**Calculated elastic constant C13, Poisson's ratio and elastic constant C11 for crystals of space group I4/mmm**

For this exercise we calculated the elastic constant C13, Poisson's ratio and elastic constant C11 of 8 crystals of space group I4/mmm with PBEsol, using Quantum ESPRESSO, and collected the results in the table.

\begin{tabular}{lrrr}
\hline
crystal & C13 (GPa) & Poisson's ratio & C11 (GPa) \\
\hline
GaIn2N3 & 131.1 & 0.25 & 355.19 \\
CaRu2P2 & 57.4 & 0.21 & 311.59 \\
TaNi2 & 159.0 & 0.35 & 294.17 \\
LaCo2Si2 & 100.6 & 0.24 & 246.88 \\
HfPd2 & 136.7 & 0.39 & 207.63 \\
Ca2PbN2 & 39.8 & 0.20 & 158.60 \\
BaAl4 & 35.3 & 0.24 & 92.97 \\
Sr2Hg & 12.6 & 0.23 & 45.70 \\
\hline
\end{tabular}

Compare the elastic constant C13 with the Poisson's ratio: where one is higher, the other is usually higher too. The tendency does not hold for CaRu2P2 and BaAl4. The elastic constant C13 of CaRu2P2 is higher, 57.4 GPa against 35.3 GPa, but its Poisson's ratio, 0.21, is lower than that of BaAl4, 0.24. No crystal in the table exceeds HfPd2 in Poisson's ratio (0.39), and none falls below Ca2PbN2 (0.20).